The electron affinity, minimum direct gap and ionisation energy of 6 sheets that contain tin are tabulated below. I obtained them from calculations with LDA, carried out in VASP 6.6.1. The crystal structures were relaxed beforehand with rev-vdW-DF2.

| crystal | form | electron affinity (eV) | minimum direct gap (eV) | ionisation energy (eV) |
|---|---|---|---|---|
| Sn2AsBr | 2 layers | 4.97 | 0.845 | 5.4 |
| GeSnBi4Te8 | 2 layers | 4.64 | 0.492 | 5.1 |
| SnBiSbTe4 | single layer | 4.58 | 0.872 | 5.2 |
| GeSnSe2 | 4 layers | 4.34 | 0.806 | 4.9 |
| GeSnS3 | 2 layers | 4.32 | 1.414 | 5.7 |
| SnSe | 4 layers | 4.01 | 0.826 | 4.6 |

Sorting the table by minimum direct gap puts most crystals in a similar order by ionisation energy, so a larger minimum direct gap usually means a higher ionisation energy. An example against the trend: SnSe has a larger minimum direct gap than GeSnBi4Te8, 0.826 eV compared with 0.492 eV, and still a lower ionisation energy, 4.6 eV compared with 5.1 eV. No crystal in the table exceeds GeSnS3 in minimum direct gap (1.414 eV), and none falls below GeSnBi4Te8 (0.492 eV).